This table covers 7 point defects in crystals that contain magnesium. Listed are change in volume per atom and distance to the site's neighbours, calculated at the MACE-MPA-0+D3(BJ) level with MACE.

```
crystal	crystal structure	defect	change in volume (%)	mean distance to neighbours (Å)
MgSiN2	Pna2_1	12.5% O	1.4	1.86
MgNb2O6	P-42_1m	W-doped, cell of 36 atoms	0.0	1.99
MgZn7O8	P3m1	12.5% N	0.1	1.99
MgF2	rutile	25% O, −2.4% biaxial strain in the (001) plane	1.4	2.01
MgWO4	P2/c	S-doped, cell of 24 atoms	6.1	2.23
KMg3ZnAsO3	Amm2	Si-doped, cell of 36 atoms	3.5	2.72
MgTe	wurtzite	12.5% Ga	-2.2	2.74
```

The data show no consistent pattern between change in volume per atom and distance to the site's neighbours.